## Elastic constant C44 and transverse speed of sound of crystals of two elements

Calculations with EAM in LAMMPS give the elastic constant C44 and transverse speed of sound of 14 crystals of two elements, collected in the table below.

<table>
<tr><th>crystal</th><th>C44 (GPa)</th><th>transverse speed of sound (km/s)</th></tr>
<tr><td>Ta5Co11 (P4mm)</td><td>115.6</td><td>2.5</td></tr>
<tr><td>AgPt3 (Cu3Au type)</td><td>83.9</td><td>1.8</td></tr>
<tr><td>CuAu7 (Fm-3m)</td><td>49.5</td><td>1.3</td></tr>
<tr><td>AlPd3 (Cu3Au type)</td><td>59.7</td><td>2.1</td></tr>
<tr><td>NiPd (WC type)</td><td>34.7</td><td>2.1</td></tr>
<tr><td>CoAg2 (CdI2 type)</td><td>40.6</td><td>2.2</td></tr>
<tr><td>CoCu (P-3m1)</td><td>46.1</td><td>2.6</td></tr>
<tr><td>CuAu (P4/mmm)</td><td>60.4</td><td>1.5</td></tr>
<tr><td>Fe4Pd (R-3m)</td><td>60.7</td><td>2.8</td></tr>
<tr><td>ZrCu (CsCl type)</td><td>68.1</td><td>2.3</td></tr>
<tr><td>Ag3Pd (P-6m2)</td><td>26.2</td><td>1.8</td></tr>
<tr><td>Ni5Pd (P-3m1)</td><td>47.5</td><td>2.6</td></tr>
<tr><td>Al6Ag (R-3)</td><td>24.4</td><td>2.6</td></tr>
<tr><td>NiCu7 (Fm-3m)</td><td>82.5</td><td>2.5</td></tr>
</table>

Looking at transverse speed of sound alone, Fe4Pd leads with 2.8 km/s, and CuAu7 trails with 1.3 km/s. As for transverse speed of sound and elastic constant C44, the table gives no sign that one tracks the other.